## Table of distance to the site's neighbours and change in volume per atom for point defects in crystals that contain tellurium

All values of distance to the site's neighbours and change in volume per atom in this table come from PBEsol calculations performed with GPAW on 9 point defects in crystals that contain tellurium.

| crystal | crystal structure | defect | mean distance to neighbours (Å) | change in volume (%) |
|---|---|---|---|---|
| MgCdTe2 | R3m | 25% V, +0.75% biaxial strain in the (0001) plane | 2.6969 | -1.18 |
| ReTeS | F-43m | 25% As | 2.4820 | 0.25 |
| Cd5HgTeSe5 | P3m1 | Ag-doped, cell of 36 atoms | 2.6010 | -0.74 |
| InTe | I4/mcm | Se-doped, cell of 32 atoms | 2.6355 | -0.85 |
| Sb2Te3 | Immm | 16.7% Bi | 3.1362 | 1.01 |
| ZnCdTe2 | P-4m2 | 25% Bi | 2.7546 | 0.96 |
| Pb3TeSe2 | P-3m1 | 8.33% Ga, −1.5% biaxial strain in the (0001) plane | 2.9854 | -1.42 |
| GeTe | R3m | 6.25% Au, −1.6% biaxial strain in the (0001) plane | 2.9217 | -1.09 |
| ZnCuTeS | R3m | 14.3% Sb | 2.6363 | 3.21 |

Here the change in volume per atom and the distance to the site's neighbours appear to be largely unrelated. At the upper end of the range of distance to the site's neighbours lies Sb2Te3 with 16.7% Bi with 3.1362 Å, and at the lower end ReTeS with 25% As with 2.4820 Å.